**Calculated values for films with (100) faces that contain silicon, work function, density of states near the Fermi level and mean nearest-neighbour distance**

For 16 films with (100) faces that contain silicon we calculated the work function, density of states near the Fermi level and mean nearest-neighbour distance with PBEsol, using VASP. The results are collected in the table below.

| crystal | crystal structure | film | work function (eV) | DOS within 0.2 eV of the Fermi level (states/eV per atom) | mean nearest-neighbour distance (Å) |
|---|---|---|---|---|---|
| CaSi(100) | Cmcm | 9.0 Å | 3.502 | 0.547 | 2.72 |
| HfSi(100) | – | 14 Å, Hf at the surface | 2.825 | 0.504 | 2.55 |
| ZrHf2Si3(100) | – | 10 Å, Zr at the surface | 2.697 | 0.557 | 2.54 |
| TiTaSi2(100) | Immm | 3.5 Å | 3.728 | 0.882 | 2.54 |
| LaIrSi3(100) | I4mm | 8.5 Å | 4.112 | 0.479 | 2.51 |
| TiPdSi2(100) | Pmn2_1 | 5.9 Å | 4.611 | 0.649 | 2.49 |
| TiNbSi4(100) | Pmma | 7.1 Å | 4.521 | 0.451 | 2.46 |
| HfNiSi2(100) | Pmn2_1 | 7.7 Å | 4.190 | 0.381 | 2.41 |
| TiTaNi2Si4(100) | – | 8 Å, Ta at the surface | 4.518 | 0.508 | 2.38 |
| FeMoSi2(100) | P2_1 | 9.3 Å | 3.945 | 0.846 | 2.35 |
| NiIrRuSi6(100) | Imm2 | 3.9 Å | 4.765 | 0.421 | 2.33 |
| Pd2SiGe(100) | Pmn2_1 | 3.4 Å | 4.771 | 0.416 | 2.33 |
| CoNi2Si6(100) | Immm | 7.6 Å | 4.970 | 0.260 | 2.31 |
| Ni2SiGe(100) | Pmn2_1 | 6.7 Å | 4.733 | 0.424 | 2.28 |
| NiSi(100) | – | 8 Å, Si at the surface | 4.895 | 0.583 | 2.26 |
| Si7C(100) | C2/m | 7.5 Å | 4.821 | 0.316 | 2.06 |

The table shows an inverse tendency between work function and mean nearest-neighbour distance. A larger work function mostly comes with a smaller mean nearest-neighbour distance. A counterexample: TiPdSi2(100) (work function 4.611 eV, mean nearest-neighbour distance 2.49 Å) and FeMoSi2(100) (work function 3.945 eV, mean nearest-neighbour distance 2.35 Å). The work function of TiPdSi2(100) is larger, yet its mean nearest-neighbour distance is larger. CaSi(100) and ZrHf2Si3(100) form a further exception. CaSi(100) has 3.502 eV for its work function and ZrHf2Si3(100) has 2.697 eV, so the work function of CaSi(100) is larger. Even so, CaSi(100) has a mean nearest-neighbour distance of 2.72 Å, which is larger than the 2.54 Å of ZrHf2Si3(100).